The values below were calculated, not measured. They cover distance to the site's neighbours and change in volume per atom for 12 point defects in crystals that contain mercury and were obtained with PET-MAD-S 1.6 in UPET 0.3.1.

```
crystal     crystal structure                                          defect  mean distance to neighbours (Å)  change in volume (%)
Cu2HgSiTe4              I-42m                       B-doped, cell of 32 atoms                             2.32                  -2.5
HgCdSe2                  P3m1                      Al-doped, cell of 36 atoms                             2.45                  -1.1
Cd3Hg2SeS4                R3m                                        12.5% In                             2.51                   0.0
Cd2Hg2SeS3                R3m                      In-doped, cell of 32 atoms                             2.55                  -0.1
ZnHgSeS                   R3m  25% Au, +3% biaxial strain in the (0001) plane                             2.55                  -1.1
CdHgTeSe                 P3m1                      Ga-doped, cell of 36 atoms                             2.61                  -0.8
HgSe              zinc blende                      In-doped, cell of 32 atoms                             2.63                   0.0
Ga2HgTe4                  I-4                      Zn-doped, cell of 35 atoms                             2.64                  -0.4
ZnHgSe2                  P3m1                      Cd-doped, cell of 32 atoms                             2.65                   1.5
MgHgSe2                 P-4m2                      Sb-doped, cell of 32 atoms                             2.71                   1.5
HgTe              zinc blende                      Sn-doped, cell of 32 atoms                             2.75                   0.1
In2Hg5Te8               I-4m2                      Tl-doped, cell of 30 atoms                             2.89                   0.8
```

A tendency showed between change in volume per atom and distance to the site's neighbours: the two mostly rose together. Cd3Hg2SeS4 with 12.5% In and Ga-doped CdHgTeSe did not fit the tendency. Cd3Hg2SeS4 with 12.5% In had the larger change in volume per atom, 0.0 % against -0.8 %, and still the smaller distance to the site's neighbours, 2.51 Å against 2.61 Å. Likewise, Cd-doped ZnHgSe2 had a larger change in volume per atom than Sn-doped HgTe (1.5 % against 0.1 %), while the distance to the site's neighbours of Cd-doped ZnHgSe2 (2.65 Å) was smaller than that of Sn-doped HgTe (2.75 Å).